**Calculated distance to the site's neighbours and change in volume per atom of point defects in crystals that contain oxygen**

For 13 point defects in crystals that contain oxygen, the distance to the site's neighbours and change in volume per atom given in the table were obtained from PET-OMat-S+D3(BJ) calculations performed with UPET.

| crystal | crystal structure | defect | mean distance to neighbours (Å) | change in volume (%) |
|---|---|---|---|---|
| ScGaO3 | R3c | 25% Sn | 2.2019 | 2.59 |
| GeO2 | rutile | 6.25% In | 2.0895 | 2.47 |
| Si3GeO8 | Cmmm | Nb-doped, cell of 48 atoms | 1.9755 | 1.73 |
| NiO2 | CdI2 type | Pt-doped, cell of 27 atoms | 1.9982 | 1.51 |
| Al3InO6 | R3 | Pb-doped, cell of 40 atoms | 2.3373 | 1.36 |
| KLaTi2O6 | P4/mmm | 12.5% Sb | 1.9770 | 1.29 |
| ZrO2 | P4_2/nmc | Ir-doped, cell of 48 atoms | 1.9886 | 0.98 |
| MgZn3O4 | P3m1 | Ga-doped, −2% biaxial strain in the (0001) plane, cell of 32 atoms | 1.8978 | 0.90 |
| BaSrTi2O6 | Amm2 | 8.33% N | 1.9597 | 0.60 |
| AlGaIn2O6 | R3 | Ge-doped, cell of 40 atoms | 1.9713 | 0.05 |
| NbVO5 | Cm | Hf-doped, cell of 28 atoms | 2.0112 | -0.24 |
| SnO2 | Pa-3 | Mn-doped, cell of 48 atoms | 1.9846 | -1.34 |
| TaNbO5 | P2/m | 5% As | 2.6931 | -1.43 |

Of all entries, ScGaO3 with 25% Sn shows the largest change in volume per atom, 2.59 %, and TaNbO5 with 5% As the smallest, -1.43 %. The distance to the site's neighbours does not follow the change in volume per atom in any evident way across this set.